## Crystals with the zinc-blende structure: band gap and mean nearest-neighbour distance

The following 7 crystals with the zinc-blende structure are listed with their band gap and mean nearest-neighbour distance, as calculated with r2SCANh in the program VASP 6.6.1.

| crystal | band gap (eV) | mean nearest-neighbour distance (Å) |
|---|---|---|
| HgTe | 0.2 | 2.837 |
| InAs | 0.6 | 2.635 |
| InP | 1.6 | 2.550 |
| GaAs | 1.6 | 2.446 |
| BeTe | 2.8 | 2.446 |
| AlP | 2.4 | 2.366 |
| BP | 2.0 | 1.959 |

On the whole, the crystals whose mean nearest-neighbour distance is larger are those whose band gap is smaller. One counterexample is BeTe, whose mean nearest-neighbour distance of 2.446 Å is larger than that of BP (1.959 Å), although its band gap, 2.8 eV, is larger than the 2.0 eV of BP. Among these crystals, the mean nearest-neighbour distance is largest for HgTe and smallest for BP, at 2.837 Å and 1.959 Å respectively.